### Lattice parameter a and density of states near the Fermi level for a set of crystals of space group P-62m: calculated values

Listed below are 12 crystals of space group P-62m together with their lattice parameter a and density of states near the Fermi level. Each value is the result of a WC calculation performed in SIESTA.

```
crystal	a (Å)	DOS within 0.2 eV of the Fermi level (states/eV per atom)
Sc6FeSb2	7.57	1.0
NbReSi	6.85	0.7
YGaPt	7.31	0.7
YInPt	7.63	0.7
ZrNiSn	6.88	0.6
ZrAlNi	6.81	0.5
NbCrSi	6.61	0.5
Sc3TiO6	6.30	0.5
Y3TiO6	6.79	0.5
La3TiO6	7.27	0.4
Ni2Si	6.44	0.4
Pd2Si	6.52	0.2
```

Crystals with a larger lattice parameter a tend to have a higher density of states near the Fermi level as well, although the relation is not strict. The tendency does not hold for La3TiO6 and ZrAlNi: with 7.27 Å the lattice parameter a of La3TiO6 is larger than the 6.81 Å of ZrAlNi, while the density of states near the Fermi level of La3TiO6, 0.4 states/eV per atom, is lower than that of ZrAlNi, 0.5 states/eV per atom.

The comparison of Pd2Si with Sc3TiO6 gives a further counterexample. Here Pd2Si has the larger lattice parameter a (6.52 Å versus 6.30 Å), and its density of states near the Fermi level, at 0.2 states/eV per atom, is nevertheless lower than the value of 0.5 states/eV per atom for Sc3TiO6. The sequence Sc3TiO6 6.30 Å, Y3TiO6 6.79 Å, La3TiO6 7.27 Å replaces one element by the next heavier member of its group, and the lattice parameter a increases at every step.